**Mean nearest-neighbour distance, density and lattice parameter c of crystals of the CdI2 type, calculated values**

The table lists the mean nearest-neighbour distance, density and lattice parameter c of 11 crystals of the CdI2 type, calculated with EAM in LAMMPS.

```
crystal  mean nearest-neighbour distance (Å)  density (g/cm³)  c (Å)
Al2Ni                                   2.50            4.645  6.221
Co2Ni                                   2.50            8.825  6.129
Co2Ag                                   2.55            9.356  6.465
Co2Pd                                   2.54            9.841  6.338
WMo2                                    2.73           13.164  2.737
Co2Pt                                   2.53           13.990  6.278
Cu2Pt                                   2.55           14.331  6.328
Ni2Pt                                   2.50           14.368  6.197
Pd2Pt                                   2.74           15.385  6.782
AgW2                                    2.74           15.508  2.744
W2Mo                                    2.74           16.156  2.741
```

Crystals with a larger mean nearest-neighbour distance tend to have a higher density as well. Co2Ag departs from this trend. Its mean nearest-neighbour distance is larger than that of Ni2Pt (2.55 Å against 2.50 Å), yet its density is lower (9.356 g/cm³ against 14.368 g/cm³).